The table lists the work function, maximum atomic spin moment and density of states near the Fermi level of 8 films with (10-10) faces, as calculated with PBE in the unnamed code.

| crystal | crystal structure | film | work function (eV) | max. spin moment of an atom (μB) | DOS within 0.2 eV of the Fermi level (states/eV per atom) |
|---|---|---|---|---|---|
| Ti3SeS2(10-10) | – | 8 Å, Se at the surface | 4.0 | 0.5 | 0.91 |
| Ti3ZnAg2Ge3(10-10) | – | 12 Å, Zn at the surface | 4.1 | 0.4 | 0.68 |
| TaCo2(10-10) | P6_3/mmc | 4.1 Å | 4.1 | 0.9 | 1.25 |
| FePd(10-10) | R-3m | 3.9 Å | 4.5 | 3.2 | 0.89 |
| Co3Mo(10-10) | P6_3/mmc | 4.4 Å | 4.6 | 1.5 | 1.20 |
| Mn3CdTe4(10-10) | P-3m1 | 7.3 Å | 4.7 | 3.9 | 0.59 |
| CoRh(10-10) | R-3m | 3.8 Å | 4.7 | 2.0 | 1.60 |
| NiCu3Pt2(10-10) | P-3m1 | 7.0 Å | 5.0 | 0.5 | 0.85 |

In this set, the density of states near the Fermi level and the work function appear to be unrelated. The 3 crystals that contain cobalt have a mean density of states near the Fermi level of 1.35 states/eV per atom. For the others, the mean is 0.78 states/eV per atom. The lowest density of states near the Fermi level was calculated for Mn3CdTe4(10-10) and the highest for CoRh(10-10), with values of 0.59 states/eV per atom and 1.60 states/eV per atom respectively.